**Results for crystals that contain nitrogen: band gaps**

The table gives band gaps for 9 crystals that contain nitrogen, calculated with vdW-DF-cx in VASP 6.6.1. Relaxation of the structures was done first, with PBEsol. The column of mean atomic mass needs no calculation, only the formula.

| crystal | structure | mean atomic mass (u) | band gap (eV) |
|---|---|---|---|
| TaW6N7 | R-3 | 98.72 | 0.0 |
| ZrN | rock salt | 52.62 | 0.0 |
| VWN2 | Amm2 | 65.70 | 0.0 |
| TaNb2V3N6 | P31m | 50.30 | 0.0 |
| Ge3P2N2 | P2_1/m | 43.98 | 0.2 |
| ZnSiN2 | R3m | 30.37 | 0.7 |
| SrLi4N2 | I4_1/amd | 20.48 | 1.0 |
| Li4NF | I4_1/a | 10.13 | 2.3 |
| Na2PNO6 | Pm | 18.70 | 3.1 |

Crystals with a higher mean atomic mass mostly have a smaller band gap. Na2PNO6 goes against this. Its mean atomic mass is higher than that of Li4NF (18.70 u against 10.13 u), yet its band gap is larger (3.1 eV against 2.3 eV).